This table gives the ionisation energy and band gap of 10 films with (11-20) faces that contain bromine, as obtained from PBEsol calculations carried out in the unnamed code.

| crystal | crystal structure | film | ionisation energy (eV) | band gap (eV) |
|---|---|---|---|---|
| CsVBr3(11-20) | P6_3/mmc | 7.5 Å | 3.0 | 0.31 |
| RbPb2AsBr2(11-20) | P-6m2 | 4.3 Å | 4.4 | 1.35 |
| GaAgBrN(11-20) | R3m | 5.0 Å | 5.5 | 0.68 |
| AgBr(11-20) | wurtzite | 4.4 Å | 5.9 | 2.11 |
| K2SeBr2O5(11-20) | – | 12 Å, Se at the surface | 5.9 | 2.32 |
| Na3I2Br(11-20) | P-6m2 | 6.5 Å | 5.9 | 3.53 |
| Ca2BrCl3(11-20) | P-6m2 | 11.8 Å | 6.3 | 4.17 |
| K2SBr2O5(11-20) | – | 12 Å, S at the surface | 6.4 | 3.13 |
| RbBrO3(11-20) | R3m | 9.2 Å | 6.7 | 4.17 |
| Cd2H2BrClO2(11-20) | P3m1 | 5.5 Å | 6.9 | 2.65 |

Looking down the table, one sees that the band gap mostly follows the ionisation energy: crystals with a higher ionisation energy usually have a larger band gap. A comparison of Cd2H2BrClO2(11-20) with Ca2BrCl3(11-20) runs against this tendency: Cd2H2BrClO2(11-20) has a higher ionisation energy (6.9 eV against 6.3 eV), and yet its band gap, 2.65 eV, is smaller than the 4.17 eV of Ca2BrCl3(11-20).